The table below lists the formation energy, density and maximum zone-centre phonon frequency without LO shift of 9 crystals of space group P4mm, calculated with PET-OMAD-S in UPET.

```
crystal     formation energy (eV/atom)  density (g/cm³)  max. phonon at Γ, no LO shift (cm⁻¹)
Y2ScGaN4                        −1.398             5.75                                 735.1
Hf2Ge2SeS                       −1.088             9.63                                 255.3
Ga3Cu3Sn2                        0.066             7.78                                 156.1
Cu3Se2                          −0.101             7.19                                 231.8
Y2ScAlN4                        −1.616             5.14                                 783.6
Li2PbBiN                        −0.034             7.78                                 570.7
BaNbAg2Sb4                      −0.243             7.83                                 174.1
TiAlAg2                         −0.165             7.49                                 305.5
Y2ScInN4                        −1.376             6.21                                 614.1
```

Where a crystal has a higher formation energy than another, its maximum zone-centre phonon frequency without LO shift is in most cases lower. A counterexample is given by Li2PbBiN and BaNbAg2Sb4. Although Li2PbBiN has the higher formation energy (−0.034 eV/atom against −0.243 eV/atom), a higher maximum zone-centre phonon frequency without LO shift is obtained for it (570.7 cm⁻¹ against 174.1 cm⁻¹).